### Calculated band gap and effective hole mass for sheets that contain sulfur

Calculations with PBE+D3(BJ) in GPAW 26.7.0 give the band gap and effective hole mass of 6 sheets that contain sulfur. The table collects the results.

| crystal | form | band gap (eV) | hole mass (mₑ) |
|---|---|---|---|
| Hf2TiS6 | 2 layers | 0.512 | 0.2 |
| ZrHf2S6 | 2 layers | 1.066 | 0.3 |
| Sn5Se7S3 | single layer | 0.847 | 0.3 |
| Pt3SnS8 | 2 layers | 0.881 | 0.8 |
| W3MoS8 | 2 layers | 1.257 | 0.9 |
| HfPt2S6 | single layer | 1.517 | 2.4 |

At the top of the range lies HfPt2S6, with a band gap of 1.517 eV. At the bottom lies Hf2TiS6, with 0.512 eV. Crystals with a larger effective hole mass tend to have a larger band gap as well. The rule is not strict. Not every pair follows this. Pt3SnS8 has an effective hole mass of 0.8 mₑ, and ZrHf2S6 one of 0.3 mₑ. The band gap of Pt3SnS8 is smaller, however, at 0.881 eV compared with 1.066 eV.